A table of elastic constant C13 and bulk modulus for crystals that contain tin

For 12 crystals that contain tin, the elastic constant C13 and bulk modulus were computed with PBEsol in the unnamed code, and the results appear in the table. These results did not reveal which crystals could be made in practice. Some of them existed only on paper.

```
crystal     structure  C13 (GPa)  bulk modulus (GPa)
MgSnAsP           R3m      26.96               50.23
AgSn3           P-6m2      49.18               61.34
Ba3HfSn2O9      P-3m1      95.71              158.23
GeSnS2           R-3m      50.36               65.98
Sn5Te4Se       I4/mmm       4.82               48.26
CdSnO3            R32     101.81              153.03
Ti4InSnC2       P-6m2      68.24              143.73
MgAg2SnS4       I-42m      54.34               60.66
ZnCdSn2O4      P4/mmm      96.07              125.37
SiSn4            R-3m      25.84               47.21
GeSnO2           P4mm      13.08               48.86
Ba3TiSn2O9      P-3m1      92.04              160.87
```

Broadly, the crystals with the higher bulk moduli were also those with the higher elastic constants C13. Not every pair followed this tendency. Ba3TiSn2O9 had the higher bulk modulus (160.87 GPa against 153.03 GPa for CdSnO3), yet its elastic constant C13 was lower: 92.04 GPa against 101.81 GPa. Among these crystals, CdSnO3 had the highest elastic constant C13, at 101.81 GPa, and Sn5Te4Se the lowest, at 4.82 GPa.